# Crystals that contain nickel: calculated Drude plasma energy and product of resistivity and mean free path

The values of Drude plasma energy and product of resistivity and mean free path below were calculated, not measured. They cover 12 crystals that contain nickel and were obtained with PBE in VASP. Unlike the other columns, the mean atomic mass follows from the formula and was not calculated.

| crystal | mean atomic mass (u) | Drude plasma energy (eV) | resistivity × mean free path (×10⁻¹⁶ Ω m²) |
|---|---|---|---|
| NiRhRu (P3m1) | 88 | 6.890 | 4.8 |
| NiW3 (Cu3Au type) | 153 | 6.678 | 6.6 |
| NiIrRu2 (P-6m2) | 113 | 6.241 | 5.8 |
| NiSb (NiAs type) | 90 | 6.204 | 9.9 |
| Fe2NiPt (Cmmm) | 91 | 5.891 | 8.2 |
| AlNi (C2/m) | 43 | 5.608 | 9.5 |
| In3NiCu (P3m1) | 93 | 5.438 | 15.8 |
| ScInNi2 (Heusler) | 69 | 5.205 | 9.4 |
| NiSb2 (Pnnm) | 101 | 5.116 | 13.3 |
| ScNi2Si2 (I4/mmm) | 44 | 4.966 | 9.2 |
| AlCoNi (P3m1) | 48 | 4.455 | 9.6 |
| NiCu (I4_1/amd) | 61 | 3.707 | 12.6 |

For the product of resistivity and mean free path, NiRhRu marks the low end of the table and In3NiCu the high end. Crystals with a larger product of resistivity and mean free path mostly have a lower Drude plasma energy. One exception involves NiSb and ScNi2Si2. Of the two, NiSb has the larger product of resistivity and mean free path, 9.9 ×10⁻¹⁶ Ω m² to 9.2 ×10⁻¹⁶ Ω m². Its Drude plasma energy, at 6.204 eV, is higher than the 4.966 eV of ScNi2Si2.